Crystals that contain strontium compared by density, band gap and net spin moment per atom

Calculations with r2SCAN in VASP 6.6.1 gave the density, band gap and net spin moment per atom of the 10 crystals that contain strontium in this table.

| crystal | structure | density (g/cm³) | band gap (eV) | net moment per atom (μB) |
|---|---|---|---|---|
| Sr4WMoO8 | Cmmm | 6.267 | 0.00 | 0.1 |
| SrMnO2 | P4/mmm | 5.419 | 0.00 | 0.0 |
| Sr2VO4 | I4/mmm | 5.243 | 0.00 | 0.1 |
| Sr3Zr2RuO9 | P4/mmm | 5.602 | 0.00 | 0.1 |
| Sr2TiVO6 | P4/mmm | 5.260 | 0.00 | 0.1 |
| SrEuSi4 | I-4m2 | 4.486 | 0.00 | 1.1 |
| Sr3Ru2O7 | I4/mmm | 6.056 | 0.00 | 0.3 |
| Sr2LuFeO6 | Fm-3m | 6.572 | 0.72 | 0.3 |
| SrHfFe2O6 | R3 | 6.692 | 1.76 | 0.0 |
| SrNiWPbO6 | F-43m | 8.463 | 2.58 | 0.2 |

Where the density is higher, the band gap tends to be larger as well.